This table records the volume per atom and band gap obtained for 11 crystals that contain sulfur. All values were calculated with PBEsol in Quantum ESPRESSO 7.5.

```
crystal     structure  volume per atom (Å³)  band gap (eV)
Sr2TeS         P4/mmm                 31.63          1.729
Cd4Se3S         P-43m                 27.34          0.547
SnPb4Se2S3       I4mm                 26.29          0.000
Cd2HgS3         I-4m2                 25.03          0.396
LiNbS3           P4mm                 24.11          0.000
ScTlSeS        P2_1/m                 23.57          0.468
Na3AgS2          Ibam                 22.86          2.201
ZrS         NiAs type                 17.09          0.000
Y2SO2           P-3m1                 16.00          2.889
Hf4BS2N         P-3m1                 14.65          0.000
Mg3SO2          P-3m1                 11.87          0.433
```

No clear relation between volume per atom and band gap was seen in this table. The largest volume per atom was found for Sr2TeS, at 31.63 Å³. The smallest volume per atom belonged to Mg3SO2, at 11.87 Å³. The mean volume per atom was 25.73 Å³ for the 3 crystals that contain selenium, and 20.41 Å³ for the rest. It was not shown by calculations of this kind that all of these crystals can be made, and some exist only on paper.